# Computed band gaps of crystals that contain oxygen

The table below lists the band gaps of 10 crystals that contain oxygen, calculated with DD-r2SCANH in VASP. Structural relaxation was carried out separately, with r2SCAN, prior to these calculations. The mean atomic mass follows from the formula alone and was not calculated.

```
crystal     structure  band gap (eV)  mean atomic mass (u)
Al3GaO6            R3          8.446                  24.7
LiScO2       P6_3/mmc          6.606                  21.0
ZrO2         P4_2/nmc          6.385                  41.1
ZrO2           P2_1/c          5.952                  41.1
Si2GeSnO8          Pm          5.610                  31.3
BaO         NiAs type          4.726                  76.7
Ta2O5            Pmmn          4.546                  63.1
Nb2O5            Pmmn          4.474                  38.0
ZrSnPb2O6      P4/mmm          3.931                  72.0
AlGa2Ag3O6       C2/m          2.817                  48.8
```

The band gap ranges from 2.817 eV for AlGa2Ag3O6 to 8.446 eV for Al3GaO6. On the whole, the mean atomic mass runs against the band gap: where the band gap is larger, the mean atomic mass is usually lower. One departure from the trend: BaO has a larger band gap than AlGa2Ag3O6 (4.726 eV versus 2.817 eV), while its mean atomic mass is higher (76.7 u versus 48.8 u). The same departure from the tendency appears for ZrO2 (P4_2/nmc) and Si2GeSnO8. Although ZrO2 (P4_2/nmc) has the larger band gap of the two (6.385 eV versus 5.610 eV), its mean atomic mass is higher: 41.1 u against 31.3 u. Ta2O5 and Nb2O5 are practically equal in band gap (4.546 eV, 4.474 eV) yet differ clearly in mean atomic mass (63.1 u, 38.0 u).